### Minimum direct gaps in a set of crystals that contain gallium

For 11 crystals that contain gallium, the minimum direct gaps were calculated with r2SCANh using the unnamed code. The results are collected in the following table. The crystal structures had been relaxed with PBEsol beforehand. The column for mean atomic mass requires no calculation, since it is determined by the chemical formula.

```
crystal             minimum direct gap (eV)  mean atomic mass (u)
AlGa3In2Sb6 (P3m1)                     0.43                   100
AlGa3In2As6 (P3m1)                     0.81                    76
Ga3As2P (P3m1)                         1.86                    65
AlGa3In2P6 (P3m1)                      1.86                    54
La2ScGaO6 (P2_1/c)                     6.03                    49
GaInO3 (C2/m)                          3.25                    47
AlGa3In2N6 (P3m1)                      1.47                    46
ScGaO3 (R3c)                           5.58                    33
ScGaO3 (R3)                            5.59                    33
AlGaO3 (R3c)                           5.72                    29
Al2GaB2N5 (R3m)                        4.83                    22
```

Ordering the crystals by minimum direct gap shows that the mean atomic mass mostly runs the other way. Those with a larger minimum direct gap usually have a lower mean atomic mass. Against this tendency, La2ScGaO6 has a larger minimum direct gap than Al2GaB2N5 (6.03 eV and 4.83 eV) but a higher mean atomic mass (49 u and 22 u). The minimum direct gap varies non-monotonically in the series AlGa3In2N6 1.47 eV, AlGa3In2P6 1.86 eV, AlGa3In2As6 0.81 eV, AlGa3In2Sb6 0.43 eV, where only one element changes, moving down a group.